Band gaps of crystals of four elements

The table below lists the band gaps of 6 crystals of four elements, which I calculated with RPBE in GPAW. Structural relaxation was done separately, with PBE, before the calculations reported here. Mean atomic mass is fixed by the formula, so it is not a result of these calculations.

```
crystal            mean atomic mass (u)  band gap (eV)
CaHf2PbO6 (I-42m)                  70.0          3.435
K2NaNb3O9 (P3m1)                   34.9          2.452
K2TaNbO6 (Fm-3m)                   44.8          1.815
KZrCuS3 (Cmcm)                     48.3          0.670
CoNi2RuSi8 (P2/m)                  41.8          0.000
Ga3BiSbP (Imm2)                    95.1          0.000
```

The 3 crystals that contain oxygen have a mean band gap of 2.567 eV. For the others the mean is 0.223 eV. There is no consistent pattern linking mean atomic mass to band gap among these entries.